## Table of change in volume per atom and distance to the site's neighbours for point defects in crystals that contain tantalum

For 12 point defects in crystals that contain tantalum, the table gives the change in volume per atom and distance to the site's neighbours as calculated with SevenNet-l3i5 in SevenNet.

| crystal | crystal structure | defect | change in volume (%) | mean distance to neighbours (Å) |
|---|---|---|---|---|
| TaC | rock salt | O-doped, cell of 32 atoms | 0.1 | 2.343 |
| HfTa2C3 | Immm | 16.7% B | 1.4 | 2.310 |
| BaTaO3 | R-3m | 25% La, −2% biaxial strain in the (111) plane | 6.8 | 2.304 |
| Ta5NbC3 | Cm | 10% V | -1.2 | 2.079 |
| TiTa2C3 | C2/m | Ge-doped, −0.75% biaxial strain in the (11-20) plane, cell of 24 atoms | 2.4 | 2.445 |
| TiTa3W2N6 | P3m1 | 5.56% P | 2.1 | 2.344 |
| TaAl3 | I4/mmm | Pb-doped, cell of 36 atoms | 1.5 | 2.913 |
| LuScTa2O8 | P2 | Ir-doped, cell of 24 atoms | -0.3 | 2.004 |
| TaCu3S4 | P-43m | 25% Cl | 7.1 | 2.819 |
| Ta3NbO10 | Pmm2 | W-doped, cell of 28 atoms | 0.2 | 2.117 |
| La2TaNbO8 | C2 | Sr-doped, cell of 24 atoms | 3.0 | 2.594 |
| TaVH | Cm | 25% Nb | 0.2 | 2.182 |

The change in volume per atom ranges from -1.2 % for Ta5NbC3 with 10% V to 7.1 % for TaCu3S4 with 25% Cl. The change in volume per atom and the distance to the site's neighbours tend to rise together. Compare BaTaO3 with 25% La with Pb-doped TaAl3: the change in volume per atom is 6.8 % and 1.5 %, so BaTaO3 with 25% La has the larger change in volume per atom. The distance to the site's neighbours of BaTaO3 with 25% La (2.304 Å) is nevertheless smaller than that of Pb-doped TaAl3 (2.913 Å).